# Crystals that contain calcium: minimum direct gaps

I calculated the minimum direct gaps of 17 crystals that contain calcium with PW91. The program used was FLEUR. The results are collected in the table. These calculations start from structures that had already been relaxed with PBE. Unlike the other values, the mean atomic mass is not a result of the calculations. It is taken from the formula.

| crystal | structure | mean atomic mass (u) | minimum direct gap (eV) |
|---|---|---|---|
| Ba2CaTeO6 | I4/m | 53.8 | 3.095 |
| Ca2I2O | Cmmm | 70.0 | 2.169 |
| CaGa2P2 | P6_3/mmc | 48.3 | 0.662 |
| CaZrTiPbO6 | F-43m | 48.2 | 2.503 |
| SrCaZrTiO6 | F-43m | 36.3 | 2.445 |
| CaTiO3 | cubic perovskite | 27.2 | 2.333 |
| Ca2Mg4Bi3As | Cm | 87.9 | 0.471 |
| Ca2TeSe | R-3m | 71.7 | 2.455 |
| CaMnSe2 | I4_1/amd | 63.2 | 1.254 |
| CaF2 | fluorite | 26.0 | 7.418 |
| CaLa4CdSe8 | I-4 | 95.7 | 1.269 |
| CaGaSnH | P3m1 | 57.4 | 0.684 |
| CaSnO3 | cubic perovskite | 41.4 | 2.314 |
| CaCdSeS | Pmm2 | 65.9 | 1.750 |
| CaS | rock salt | 36.1 | 3.182 |
| CaMgF4 | P4/mmm | 23.4 | 6.306 |
| CaLa4HgSe8 | I-4 | 102.0 | 0.434 |

In most cases, a larger minimum direct gap goes with a lower mean atomic mass. Comparing Ca2TeSe and CaGa2P2 shows an exception. The minimum direct gap is larger for Ca2TeSe (2.455 eV) than for CaGa2P2 (0.662 eV). The mean atomic mass, however, is higher for Ca2TeSe (71.7 u) than for CaGa2P2 (48.3 u). The minimum direct gap ranges from 0.434 eV for CaLa4HgSe8 to 7.418 eV for CaF2.